I run PBEsol calculations in VASP 6.6.1 for 7 films that contain carbon, and the table shows the resulting surface energy and density of states near the Fermi level.

| crystal | crystal structure | film | surface energy (J/m²) | DOS within 0.2 eV of the Fermi level (states/eV per atom) |
|---|---|---|---|---|
| ZrVC2(110) | P4/mmm | 8.9 Å | 1.172 | 0.36 |
| WC(001) | Cmcm | 4.5 Å | 3.773 | 0.71 |
| ZrHfC2(010) | Pmmn | 4.6 Å | 1.984 | 0.13 |
| Hf2SiC(100) | Pmn2_1 | 8.0 Å | 2.317 | 0.53 |
| ZrTiC2(11-20) | R-3m | 4.8 Å | 3.629 | 0.52 |
| HfTa2C3(110) | I4/mmm | 6.7 Å | 1.749 | 0.22 |
| Ta5NbC6(100) | C2/m | 9.4 Å | 3.591 | 0.39 |

Crystals with a higher density of states near the Fermi level mostly have a higher surface energy as well, though not without exception. Against this tendency, ZrVC2(110) has a higher density of states near the Fermi level than ZrHfC2(010) (0.36 states/eV per atom against 0.13 states/eV per atom) and yet a lower surface energy (1.172 J/m² against 1.984 J/m²). The density of states near the Fermi level is highest for WC(001), at 0.71 states/eV per atom, and lowest for ZrHfC2(010), at 0.13 states/eV per atom. The crystals that contain hafnium (3 of them) have a mean density of states near the Fermi level of 0.29 states/eV per atom, the others one of 0.49 states/eV per atom.